Calculated substitution energy and change in volume per atom of gallium-doped crystals

In the following table, 10 gallium-doped crystals are compared by their substitution energy and change in volume per atom, as calculated with PET-MAD-S 1.6 in UPET 0.3.1.

\begin{tabular}{lrrrr}
\hline
crystal & crystal structure & defect & substitution energy (eV) & change in volume (\%) \\
\hline
SiC & P6\_3mc & Ga-doped, cell of 32 atoms & 1.96 & 1.305 \\
ZnSiN2 & R3m & Ga-doped, cell of 28 atoms & 1.25 & 1.166 \\
PtTe2 & CdI2 type & Ga-doped, cell of 27 atoms & 0.76 & 1.056 \\
InPt5P & P4/mmm & Ga-doped, cell of 28 atoms & 0.12 & 0.916 \\
Li2GePbS4 & I-42m & Ga-doped, cell of 32 atoms & -0.27 & 0.891 \\
Pd2Si & P-62m & Ga-doped, cell of 27 atoms & -0.06 & 0.446 \\
TaC & P6\_3mc & Ga-doped, cell of 32 atoms & 1.84 & -0.402 \\
Sc6In2CN & Fm-3m & Ga-doped, cell of 40 atoms & 0.04 & -0.742 \\
Sc3InN4 & C2/m & Ga-doped, cell of 32 atoms & -0.28 & -1.605 \\
InBiO3 & R3c & Ga-doped, cell of 40 atoms & -0.34 & -1.707 \\
\hline
\end{tabular}

The largest change in volume per atom belongs to Ga-doped SiC (1.305 %), the smallest to Ga-doped InBiO3 (−1.707 %). Across the table, the substitution energy is usually higher where the change in volume per atom is larger. The tendency does not hold for Ga-doped InPt5P and Ga-doped TaC: Ga-doped InPt5P has the larger change in volume per atom of the two, 0.916 % against −0.402 %, but its substitution energy, 0.12 eV, is lower than that of Ga-doped TaC, 1.84 eV. Ga-doped Li2GePbS4 likewise departs from the trend. Its change in volume per atom (0.891 %) is larger than that of Ga-doped Sc6In2CN (−0.742 %), while its substitution energy, at −0.27 eV, is lower than the 0.04 eV of Ga-doped Sc6In2CN. For the 4 crystals that contain indium, the mean change in volume per atom comes to −0.784 %, whereas the other crystals average 0.744 %.

Only neutral defects are treated, and the energies assume exchange of atoms with the pure elements.